The table gives the minimum direct gaps calculated for 12 crystals that contain germanium. The calculations were performed with SIESTA at the PBEsol level. Prior to these calculations, all structures were relaxed at the PBE level. Unlike the other columns, the mean atomic mass is determined by the composition alone and was not calculated. The synthesizability of these crystals cannot be inferred from calculations of this kind, and a number of them exist only on paper.

```
crystal    structure  minimum direct gap (eV)  mean atomic mass (u)
GeSn3O8         C2/m                      0.3                 46.40
SiGe          P6_3mc                      0.3                 50.36
LiGe2BiO6     P4/mmm                      1.3                 45.72
Si7Ge             Pm                      0.6                 33.65
Ge2TeSe         R-3m                      0.3                 87.96
GeC7           P-43m                      2.4                 19.59
Zr2TiGeO8      P-4m2                      1.1                 35.91
Ge3N4          I-43d                      1.5                 39.13
Hf3Ge3N8         P-6                      1.3                 61.82
Si4GeSnN8         Pm                      2.8                 29.70
SiGe3            R3m                      0.2                 61.49
HfGe3O8         Cmmm                      1.3                 43.70
```

The largest minimum direct gap in the table is found for Si4GeSnN8 (2.8 eV), and the smallest for SiGe3 (0.2 eV). A larger minimum direct gap is generally accompanied by a lower mean atomic mass, although the trend is not strict. This tendency does not hold for LiGe2BiO6 and Si7Ge. Although LiGe2BiO6 has the larger minimum direct gap of the two (1.3 eV against 0.6 eV), its mean atomic mass, 45.72 u, is higher than that of Si7Ge, 33.65 u. Averaged over the 3 crystals that contain nitrogen, the minimum direct gap is 1.9 eV. For the rest of the table, the average is 0.9 eV.